**Density, formation energy, density of states near the Fermi level and mean nearest-neighbour distance across crystals that contain tin**

This table brings together 9 crystals that contain tin and reports their density, formation energy, density of states near the Fermi level and mean nearest-neighbour distance, which we compute with PBEsol in VASP.

| crystal | structure | density (g/cm³) | formation energy (eV/atom) | DOS within 0.2 eV of the Fermi level (states/eV per atom) | mean nearest-neighbour distance (Å) |
|---|---|---|---|---|---|
| HfSn | CsCl type | 11.53 | −0.16 | 1.30 | 3.029 |
| GdSn3 | Cu3Au type | 8.50 | −0.57 | 0.66 | 3.285 |
| AuSn | CsCl type | 12.41 | −0.05 | 0.42 | 3.016 |
| CuPd3Sn4 | P-3m1 | 9.22 | −0.45 | 0.39 | 2.686 |
| Cu2Ag3PdSn2 | R3m | 10.02 | −0.02 | 0.29 | 2.749 |
| Ag2AuSn | Ama2 | 12.08 | −0.07 | 0.27 | 2.897 |
| Ba3SnO4 | I4/mmm | 6.41 | −2.12 | 0.24 | 2.376 |
| Ge3Sn5C2 | I-4m2 | 6.07 | 0.51 | 0.12 | 2.432 |
| BeAg2SnSe4 | I-42m | 5.74 | −0.31 | 0.10 | 2.380 |

The mean nearest-neighbour distance and the density of states near the Fermi level mostly rise together in this table. One exception involves Ag2AuSn and CuPd3Sn4. Although Ag2AuSn has the larger mean nearest-neighbour distance, with 2.897 Å against 2.686 Å, its density of states near the Fermi level of 0.27 states/eV per atom is lower than that of CuPd3Sn4, 0.39 states/eV per atom. Of all entries, GdSn3 shows the largest mean nearest-neighbour distance (3.285 Å), while Ba3SnO4 shows the smallest (2.376 Å).